This memo reports the effective electron mass and band gap of 17 crystals of three elements. All values were calculated with LAK using VASP 6.6.1. Structural relaxation was carried out in advance with PBEsol, not with the method used for the values reported here.

| crystal | electron mass (mₑ) | band gap (eV) |
|---|---|---|
| GeCO4 (Cc) | 0.581 | 5.086 |
| TaGaO4 (P2/c) | 0.951 | 4.288 |
| SnSiO4 (Pc) | 0.525 | 3.720 |
| Na2MgSe2 (Ibam) | 0.255 | 3.184 |
| SiGe5N8 (I-4) | 0.265 | 2.971 |
| TiWO5 (Pmc2_1) | 0.985 | 2.758 |
| MgCd2S3 (Pmn2_1) | 0.238 | 2.450 |
| HfSnO3 (cubic perovskite) | 0.278 | 2.346 |
| MnCdSe2 (Cm) | 0.221 | 2.103 |
| Zn5TeS4 (I-4m2) | 0.217 | 1.931 |
| Mg3Cd2O5 (I4/mmm) | 0.277 | 1.815 |
| RbTlO2 (R-3m) | 0.308 | 1.423 |
| LiBiO3 (R3c) | 0.483 | 1.159 |
| MoTeO6 (P4mm) | 0.333 | 0.924 |
| VGaO4 (Cmmm) | 0.872 | 0.819 |
| ZrHf3Se8 (P-4m2) | 0.470 | 0.666 |
| TiCdP2 (R3m) | 1.061 | 0.414 |

At 1.061 mₑ, the effective electron mass of TiCdP2 is the largest in this set. That of Zn5TeS4, at 0.217 mₑ, is the smallest. The effective electron mass and the band gap of these crystals do not appear to be related in any clear way. Averaged over the 3 crystals that contain magnesium, the effective electron mass is 0.257 mₑ. For the others, the average is 0.539 mₑ.